For 8 crystals of space group Fddd, we compute the lattice parameter b, density of states near the Fermi level, lattice parameter c and volume per atom with PBEsol, using GPAW 26.7.0, and collect the results in the table below.

```
crystal  b (Å)  DOS within 0.2 eV of the Fermi level (states/eV per atom)   c (Å)  volume per atom (Å³)
HfGe2     8.82                                                       0.34  9.0677                  17.3
ZrSi2     8.60                                                       0.34  8.9241                  16.2
HfSi2     8.52                                                       0.31  8.8854                  15.8
ZrGe2     8.87                                                       0.33  9.1183                  17.6
TiSi2     8.19                                                       0.36  8.5081                  13.8
TaGe2     8.68                                                       0.40  8.8682                  15.9
TiGe2     8.52                                                       0.36  8.7271                  15.5
VSi2      7.95                                                       0.49  8.3785                  12.6
```

VSi2 has the highest density of states near the Fermi level in the table (0.49 states/eV per atom), and HfSi2 has the lowest density of states near the Fermi level (0.31 states/eV per atom). The density of states near the Fermi level and the lattice parameter c mostly move in opposite directions: a higher density of states near the Fermi level usually comes with a smaller lattice parameter c. The trend breaks for HfGe2 and HfSi2. Although the density of states near the Fermi level of HfGe2 is higher (0.34 states/eV per atom, compared with 0.31 states/eV per atom for HfSi2), the lattice parameter c of HfGe2 is larger (9.0677 Å, compared with 8.8854 Å). We see a steady fall of the density of states near the Fermi level along TiSi2 0.36 states/eV per atom, ZrSi2 0.34 states/eV per atom, HfSi2 0.31 states/eV per atom, where each step swaps one element for the next heavier member of its group.